Net spin moment per atom and work function of films that contain manganese

Values of net spin moment per atom and work function for 8 films that contain manganese. They were calculated in Quantum ESPRESSO with PBE. The crystal structures come from an earlier relaxation with PBEsol.

<table>
<tr><th>crystal</th><th>crystal structure</th><th>film</th><th>net moment per atom (μB)</th><th>work function (eV)</th></tr>
<tr><td>ScMn2Se3(001)</td><td>–</td><td>8 Å, Mn at the surface</td><td>1.5</td><td>4.0</td></tr>
<tr><td>MnPtSb(110)</td><td>half-Heusler</td><td>10.9 Å</td><td>1.3</td><td>4.5</td></tr>
<tr><td>MnCdSeS(11-20)</td><td>R3m</td><td>7.6 Å</td><td>1.2</td><td>4.4</td></tr>
<tr><td>MnCrAs2(010)</td><td>–</td><td>12 Å, Cr at the surface</td><td>0.9</td><td>3.8</td></tr>
<tr><td>NaMnP(100)</td><td>P4/nmm</td><td>5.6 Å</td><td>0.8</td><td>3.2</td></tr>
<tr><td>MnAlGe(001)</td><td>–</td><td>12 Å, Al at the surface</td><td>0.7</td><td>4.6</td></tr>
<tr><td>Mn2CrMoAs4(010)</td><td>–</td><td>12 Å, Mo at the surface</td><td>0.7</td><td>3.6</td></tr>
<tr><td>Mn2AlInGe2(001)</td><td>–</td><td>12 Å, In at the surface</td><td>0.6</td><td>4.5</td></tr>
</table>

There is no clear link between net spin moment per atom and work function here. For net spin moment per atom, the top value is 1.5 μB, for ScMn2Se3(001). The bottom value is 0.6 μB, for Mn2AlInGe2(001).